## Values of volume per atom and density for crystals of two elements

This table lists the volume per atom and density of 9 crystals of two elements, calculated with PBE in ABINIT. The mean atomic mass column comes straight from the chemical formula, not from the calculations. Keep in mind that PBE usually overestimates volumes a little. The densities are then slightly lower than measured.

\begin{tabular}{lrrrr}
\hline
crystal & structure & volume per atom (Å³) & density (g/cm³) & mean atomic mass (u) \\
\hline
GaP & wurtzite & 20.92 & 4.0 & 50.3 \\
CdSe & wurtzite & 29.78 & 5.3 & 95.7 \\
CdSe & zinc blende & 29.77 & 5.3 & 95.7 \\
CuI & zinc blende & 28.09 & 5.6 & 95.2 \\
CeO2 & fluorite & 13.82 & 6.9 & 57.4 \\
PbSe & rock salt & 30.05 & 7.9 & 143.1 \\
InPd & CsCl type & 18.04 & 10.2 & 110.6 \\
OsTe & P4/mmm & 18.64 & 14.2 & 158.9 \\
AlPt3 & Cu3Au type & 15.08 & 16.9 & 153.1 \\
\hline
\end{tabular}

In most cases, the crystals with a higher density also show a higher mean atomic mass. Compare CeO2 with CdSe (wurtzite). Although the density of CeO2 is higher (6.9 g/cm³ against 5.3 g/cm³), its mean atomic mass is lower, at 57.4 u against 95.7 u. Why is CdSe (wurtzite) less dense than CeO2 when its atoms are heavier? Its volume per atom is 29.78 Å³, against 13.82 Å³ for CeO2. Density is mean atomic mass divided by that volume, so the larger volume decides it. Among these, AlPt3 has the highest density (16.9 g/cm³) and GaP has the lowest density (4.0 g/cm³).